Below are the calculated band gap, electron affinity and mean nearest-neighbour distance of 6 films with (11-20) faces. The calculations used PBE as implemented in Quantum ESPRESSO.

```
crystal,crystal structure,film,band gap (eV),electron affinity (eV),mean nearest-neighbour distance (Å)
AlInCu2Se4(11-20),P-3m1,5.9 Å,0.99,4.5,2.41
AlN(11-20),–,"11 Å, Al at the surface",2.95,2.8,1.86
InN(11-20),wurtzite,3.6 Å,1.05,4.4,2.07
BN(11-20),wurtzite,6.4 Å,3.62,2.9,1.50
Cs2O(11-20),R-3m,6.4 Å,0.63,1.6,2.64
Sc2AlInN4(11-20),P3m1,3.5 Å,1.76,2.7,1.94
```

If the crystals are listed by mean nearest-neighbour distance, their band gaps come out in exactly the reverse order. Of the crystals in the table, 3 contain indium. Their mean band gap is 1.27 eV, against 2.40 eV for the others.